For this report, 14 crystals that contain selenium were studied. Their band gaps, as calculated with HSE03 in VASP 6.6.1, are shown in the table. A separate method, r2SCAN, was used to relax the crystal structures before these calculations were made. The mean atomic mass does not come from the calculations, since it is fixed by the chemical formula.

```
crystal         structure  mean atomic mass (u)  band gap (eV)
ZnPb3Se2S2             Cm                   114           1.35
Na4SeS5                Cm                    33           1.78
ZrWSn2Se8            C2/m                    95           0.00
BeSe          zinc blende                    44           3.32
ZnHg3Se2S2             Cm                   111           0.43
MgHg4Te4Se            I-4                   142           0.34
Na3Ag5Se4           P-43m                    77           0.47
AlCuSeS              Pmm2                    50           2.04
Cu2HgSiTe3Se           Cm                   102           0.55
Hg4TeSe2S              Cm                   140           0.00
Cd5TeSeS3            Imm2                    86           1.19
MnSe          zinc blende                    67           1.43
Mg4TeSe2S              Cm                    52           2.68
Cu4As2Se            P-6m2                    69           0.00
```

When the crystals are compared, those with a higher mean atomic mass usually show a smaller band gap, though there may be exceptions. ZnPb3Se2S2 departs from this tendency: its mean atomic mass is higher than that of Cu4As2Se (114 u against 69 u), yet its band gap is larger (1.35 eV against 0.00 eV).